Calculated volume per atom and minimum direct gap of crystals that contain indium

What follows is a set of 17 crystals that contain indium, with the volume per atom and minimum direct gap of each worked out by calculation with LDA in CP2K 2026.2.

| crystal | structure | volume per atom (Å³) | minimum direct gap (eV) |
|---|---|---|---|
| Al5InN6 | C2/m | 8.85 | 3.3 |
| Al2InBN4 | P-42m | 10.01 | 2.3 |
| ScInO3 | P3m1 | 11.38 | 2.3 |
| MgGaInO4 | R3m | 11.52 | 2.2 |
| InAlN2 | R-3m | 10.24 | 2.2 |
| MgGaInO4 | Imma | 11.50 | 2.1 |
| GaInS3 | Cmc2_1 | 21.41 | 1.7 |
| ScGaInN3 | Cm | 13.37 | 1.5 |
| In2S3 | Cmc2_1 | 22.83 | 1.2 |
| Al3InSb4 | R3m | 29.66 | 0.9 |
| In4I2BrCl | Cm | 30.90 | 0.9 |
| InAlN2 | Pmma | 16.17 | 0.8 |
| AlGaIn2As2P2 | Pmm2 | 23.49 | 0.6 |
| InF | rock salt | 19.04 | 0.5 |
| AlIn2Sb3 | I-4m2 | 31.83 | 0.3 |
| ZnIn2S4 | P6_3mc | 21.86 | 0.2 |
| InTe | P-6m2 | 34.25 | 0.2 |

No crystal in the table has a volume per atom above that of InTe, which comes to 34.25 Å³, and none falls below that of Al5InN6, at 8.85 Å³. Where the volume per atom is larger, the minimum direct gap is usually smaller. One pair that breaks the pattern is In4I2BrCl and ZnIn2S4. Although In4I2BrCl has a larger volume per atom (30.90 Å³, compared with 21.86 Å³ for ZnIn2S4), its minimum direct gap is larger (0.9 eV, compared with 0.2 eV). Al3InSb4 and InF break the pattern too: Al3InSb4 has the larger volume per atom (29.66 Å³ against 19.04 Å³), yet its minimum direct gap, at 0.9 eV, is larger than that of InF (0.5 eV). A mean volume per atom of 11.73 Å³ for the 5 crystals that contain nitrogen compares with 22.47 Å³ for all the others.